**Fermi velocity, density of states near the Fermi level and formation energy across crystals of four elements**

The table below lists the Fermi velocity, density of states near the Fermi level and formation energy of 8 crystals of four elements, all calculated with PBEsol in VASP.

| crystal | structure | mean Fermi velocity (×10⁵ m/s) | DOS within 0.2 eV of the Fermi level (states/eV per atom) | formation energy (eV/atom) |
|---|---|---|---|---|
| TiVMnCo | P4mm | 2.29 | 0.9 | −0.31 |
| NbRuCN | P3m1 | 3.11 | 0.6 | −0.21 |
| NbMoSiC | R3m | 3.62 | 0.9 | −0.31 |
| LuYPCl | R3m | 5.15 | 0.4 | −1.57 |
| CoRuWMo | Pmmm | 5.16 | 0.8 | 0.03 |
| TaWCN | P4/mmm | 6.48 | 0.5 | −0.35 |
| InNiCuSn | F-43m | 7.15 | 0.5 | 0.32 |
| TaNbCN | P4/mmm | 8.57 | 0.4 | −0.93 |

There is a general tendency for the Fermi velocity to be lower where the density of states near the Fermi level is higher, with some exceptions. TaWCN doesn't fit that tendency. Its density of states near the Fermi level is higher than that of LuYPCl (0.5 states/eV per atom against 0.4 states/eV per atom), yet its Fermi velocity is higher (6.48 ×10⁵ m/s against 5.15 ×10⁵ m/s). The 3 crystals that contain nitrogen have a mean density of states near the Fermi level of 0.5 states/eV per atom. The rest come to 0.7 states/eV per atom.